### Computed density of states at the Fermi level, formation energy and density for a set of crystals of space group Imm2

The table below lists the density of states at the Fermi level, formation energy and density of 6 crystals of space group Imm2, all calculated with PBEsol in the unnamed code.

| crystal | DOS at the Fermi level (states/eV per atom) | formation energy (eV/atom) | density (g/cm³) |
|---|---|---|---|
| VNiAg | 0.74 | 0.14 | 9.15 |
| VNiCu | 0.68 | −0.10 | 8.44 |
| VNiAu | 0.74 | −0.12 | 12.80 |
| EuAlPtGe2 | 0.50 | −0.79 | 8.90 |
| Nb3CrN4 | 0.37 | −1.09 | 8.01 |
| Nb3VN4 | 0.13 | −1.30 | 7.90 |

The formation energy is highest for VNiAg (0.14 eV/atom) and lowest for Nb3VN4 (−1.30 eV/atom). Crystals with a higher density of states at the Fermi level mostly show a higher formation energy too, even if a few do not follow this pattern. A counterexample is provided by VNiAu and VNiCu. With a density of states at the Fermi level of 0.74 states/eV per atom, VNiAu lies above VNiCu at 0.68 states/eV per atom, but its formation energy, at −0.12 eV/atom, is lower than the −0.10 eV/atom found for VNiCu.